For 19 crystals with the Heusler structure, the maximum atomic spin moment and product of resistivity and mean free path were calculated with PBE using VASP 6.6.1, and the results are collected in the following table.

\begin{tabular}{lrr}
\hline
crystal & max. spin moment of an atom (μB) & resistivity × mean free path (×10⁻¹⁶ Ω m²) \\
\hline
Mn2AlW & 0.62 & 13.298 \\
NiRh2Sn & 0.64 & 10.642 \\
TiGa2Ag & 0.73 & 10.282 \\
Co2AgSn & 0.87 & 7.174 \\
NbMn2Al & 1.20 & 14.488 \\
CoCu2Ru & 1.77 & 8.893 \\
Zn2FeSi & 2.02 & 9.668 \\
MnFe2Ge & 2.62 & 12.946 \\
MnGaCo2 & 2.74 & 24.207 \\
FeCo2Si & 2.77 & 8.447 \\
FeCo2Pt & 2.82 & 6.413 \\
FeRu2Si & 2.93 & 10.451 \\
MnCo2Si & 2.99 & 12.991 \\
FeRu2Sn & 3.11 & 14.269 \\
NbMnRu2 & 3.47 & 10.759 \\
MnNi2Sn & 3.58 & 9.187 \\
MnNi2Sb & 3.58 & 10.157 \\
MnRh2Ge & 3.70 & 12.978 \\
MnPd2Sb & 3.99 & 14.143 \\
\hline
\end{tabular}

At 24.207 ×10⁻¹⁶ Ω m², the product of resistivity and mean free path of MnGaCo2 is largest among these crystals, and at 6.413 ×10⁻¹⁶ Ω m², that of FeCo2Pt is smallest. No clear relation between the maximum atomic spin moment and the product of resistivity and mean free path is apparent in this table. Comparing MnGaCo2 with FeCo2Si is instructive here: their maximum atomic spin moment differs only slightly, 2.74 μB against 2.77 μB, while their product of resistivity and mean free path is clearly different, 24.207 ×10⁻¹⁶ Ω m² against 8.447 ×10⁻¹⁶ Ω m².